### Calculated Young's modulus and density of crystals that contain sulfur

Using PBEsol as implemented in the unnamed code, the Young's modulus and density were calculated for 13 crystals that contain sulfur. The results are shown below.

```json
[
  {"crystal": "Ta2SeSN2", "structure": "P4mm", "Young's modulus (GPa)": 170.9, "density (g/cm³)": 10.6},
  {"crystal": "Pb3SeS2", "structure": "P-3m1", "Young's modulus (GPa)": 80.8, "density (g/cm³)": 8.0},
  {"crystal": "Cd3HgTe3S", "structure": "Pmm2", "Young's modulus (GPa)": 38.5, "density (g/cm³)": 6.2},
  {"crystal": "PbSO4", "structure": "Pmn2_1", "Young's modulus (GPa)": 45.0, "density (g/cm³)": 5.6},
  {"crystal": "In4CdSb4S", "structure": "R3m", "Young's modulus (GPa)": 51.1, "density (g/cm³)": 5.5},
  {"crystal": "Ga2Cu2Se3S", "structure": "C2", "Young's modulus (GPa)": 85.2, "density (g/cm³)": 5.4},
  {"crystal": "In2CuAsS2", "structure": "I-4m2", "Young's modulus (GPa)": 66.9, "density (g/cm³)": 5.2},
  {"crystal": "Zn2Cd2TeS3", "structure": "R3m", "Young's modulus (GPa)": 49.6, "density (g/cm³)": 5.0},
  {"crystal": "Zn3SeS2", "structure": "Imm2", "Young's modulus (GPa)": 85.3, "density (g/cm³)": 4.6},
  {"crystal": "ZnAlAsS", "structure": "R3m", "Young's modulus (GPa)": 94.6, "density (g/cm³)": 3.9},
  {"crystal": "Mg2ZnCd2S5", "structure": "Imm2", "Young's modulus (GPa)": 54.0, "density (g/cm³)": 3.7},
  {"crystal": "SrCaS2", "structure": "P4/mmm", "Young's modulus (GPa)": 92.4, "density (g/cm³)": 3.2},
  {"crystal": "AlAgSiS4", "structure": "I-4", "Young's modulus (GPa)": 51.3, "density (g/cm³)": 3.2}
]
```

If we sort the crystals by density, the Young's modulus goes up and down without a clear pattern. A mean density of 7.2 g/cm³ is found for the 4 crystals that contain selenium, and one of 4.6 g/cm³ for the rest.